## Point defects in crystals that contain iron and their calculated density of states near the Fermi level and maximum atomic spin moment

We collect here the density of states near the Fermi level and maximum atomic spin moment of 8 point defects in crystals that contain iron. Each value was computed with r2SCAN using VASP. All calculations start from structures that had been relaxed with PBEsol.

| crystal | crystal structure | defect | DOS within 0.4 eV of the Fermi level (states/eV per atom) | max. spin moment of an atom (μB) |
|---|---|---|---|---|
| TaFe2 | cubic Laves | Nb-doped, cell of 24 atoms | 0.96 | 2.156 |
| Fe | bcc | Ge-doped, cell of 32 atoms | 0.71 | 2.620 |
| Fe3Co2Ni | P4/mmm | Co-on-Ni antisite, cell of 24 atoms | 0.69 | 2.989 |
| FeNiPt2 | P4/mmm | 12.5% Co | 0.64 | 3.407 |
| Fe2Co3Ni3 | P-4m2 | 16.7% Pd | 0.63 | 3.044 |
| MnAl2FeRh4 | P4/mmm | Al vacancy (site 1 of 2), cell of 31 atoms | 0.48 | 3.746 |
| FeCo | CsCl type | Ru-doped, cell of 32 atoms | 0.45 | 3.003 |
| LaFeO3 | R-3c | 25% Cd | 0.29 | 3.653 |

Crystals with a higher density of states near the Fermi level tend to have a smaller maximum atomic spin moment. One exception concerns FeNiPt2 with 12.5% Co and Ru-doped FeCo. Of the two, FeNiPt2 with 12.5% Co has the higher density of states near the Fermi level, at 0.64 states/eV per atom compared with 0.45 states/eV per atom. Its maximum atomic spin moment of 3.407 μB is nevertheless larger than the 3.003 μB found for Ru-doped FeCo. Of the crystals listed, the Al vacancy in MnAl2FeRh4 has the largest maximum atomic spin moment, at 3.746 μB. The smallest maximum atomic spin moment belongs to Nb-doped TaFe2, at 2.156 μB.